Crystals that contain antimony and their formation energy, density of states near the Fermi level, mean nearest-neighbour distance and density

The following table gives the formation energy, density of states near the Fermi level, mean nearest-neighbour distance and density for 9 crystals that contain antimony. Every entry is the result of an LDA calculation performed with VASP 6.6.1.

```
crystal                formation energy (eV/atom)  DOS within 0.2 eV of the Fermi level (states/eV per atom)  mean nearest-neighbour distance (Å)  density (g/cm³)
Al3SbN4 (P-43m)                           -0.8810                                                        0.3                               1.9570            4.473
Mn2Co4SiSb (R-3m)                         -0.1887                                                        0.8                               2.3487            8.953
CuSbSe2 (P3m1)                             0.0077                                                        0.5                               2.4451            5.869
TiNi2Sb (Heusler)                         -0.4175                                                        0.6                               2.5962            8.845
Cu3Ag3Sb2 (Pmm2)                           0.1178                                                        0.3                               2.6659            9.629
BaNbAg2Sb4 (P4mm)                         -0.2310                                                        0.4                               2.9032            8.015
CdHgSb (half-Heusler)                      0.1376                                                        0.5                               2.9317            9.305
Ga5Sb4As (P4/mmm)                          0.1375                                                        0.5                               2.9445            7.176
BiSb (zinc blende)                         0.3383                                                        0.5                               3.0229            6.457
```

The formation energy ranges from -0.8810 eV/atom for Al3SbN4 to 0.3383 eV/atom for BiSb. On the whole, crystals with a higher formation energy also have a larger mean nearest-neighbour distance, although the rule is not without exceptions. A counterexample: Mn2Co4SiSb (formation energy -0.1887 eV/atom, mean nearest-neighbour distance 2.3487 Å) and TiNi2Sb (formation energy -0.4175 eV/atom, mean nearest-neighbour distance 2.5962 Å). The formation energy of Mn2Co4SiSb is higher, yet its mean nearest-neighbour distance is smaller. A further exception concerns CuSbSe2 and BaNbAg2Sb4: CuSbSe2 has the higher formation energy (0.0077 eV/atom against -0.2310 eV/atom), yet its mean nearest-neighbour distance of 2.4451 Å is smaller than the 2.9032 Å of BaNbAg2Sb4.